**Calculated substitution energy, change in volume per atom and distance to the site's neighbours, selenium-doped crystals**

The following table holds substitution energy, change in volume per atom and distance to the site's neighbours of 18 selenium-doped crystals, as computed with MACE-MPA-0+D3(BJ) in MACE.

```
crystal      crystal structure                                                                defect  substitution energy (eV)  change in volume (%)  mean distance to neighbours (Å)
AlCuO2                P6_3/mmc                                            Se-doped, cell of 32 atoms                      5.92                  4.01                           2.4220
Na3InP2O8                 C2/m                                            Se-doped, cell of 42 atoms                      4.19                  4.06                           2.1784
Si3Ge3N8                    Cc                                            Se-doped, cell of 28 atoms                      4.10                  5.66                           2.2483
Ba2BrClF2                 P4mm                                            Se-doped, cell of 24 atoms                      2.76                  1.32                           3.4109
MgBr2                CdI2 type  Se-doped, −0.5% biaxial strain in the (0001) plane, cell of 27 atoms                      2.02                  2.16                           2.5589
ZrNCl                     R-3m                                            Se-doped, cell of 24 atoms                      1.85                  1.82                           2.9779
BiI                       C2/m                                            Se-doped, cell of 24 atoms                      0.59                 −1.61                           2.7595
WMo3S8                    Pmm2                                            Se-doped, cell of 24 atoms                      0.53                  0.77                           2.5186
AlGa5As2N4                P3m1                                            Se-doped, cell of 36 atoms                      0.45                  4.72                           2.4783
Mo4Te3S5                  P3m1                                            Se-doped, cell of 48 atoms                      0.35                  0.36                           2.5387
InSbS                     C2/m                                            Se-doped, cell of 36 atoms                      0.23                  0.34                           2.6942
Ga4Sb2AsP                   Pm                                            Se-doped, cell of 32 atoms                     −0.08                  1.26                           2.5933
As5P                      Aem2                                            Se-doped, cell of 36 atoms                     −0.13                  0.65                           2.5652
BiSb5Te6                  P3m1                                            Se-doped, cell of 36 atoms                     −0.17                 −0.72                           2.8356
AlGa2AsP2                 P3m1                                            Se-doped, cell of 24 atoms                     −0.31                 −0.09                           2.5176
Al2GaIn2As5                R3m                                            Se-doped, cell of 30 atoms                     −0.37                 −0.18                           2.6538
Al2AsP                     R3m                                            Se-doped, cell of 52 atoms                     −0.70                 −0.31                           2.5228
Ga4SbAsP2                 P3m1                                            Se-doped, cell of 32 atoms                     −0.93                 −1.18                           2.5596
```

The change in volume per atom and the substitution energy tend to rise together here: a larger change in volume per atom usually comes with a higher substitution energy. Se-doped As5P and Se-doped BiI do not fit the tendency. With the larger change in volume per atom (0.65 % against −1.61 %), Se-doped As5P still has the lower substitution energy (−0.13 eV against 0.59 eV). The change in volume per atom is largest for Se-doped Si3Ge3N8 (5.66 %) and smallest for Se-doped BiI (−1.61 %). Averaged over the 3 crystals that contain nitrogen, the change in volume per atom is 4.07 %, against 0.72 % for the rest. Defect energies refer to neutral defects, with atoms exchanged with the pure elements.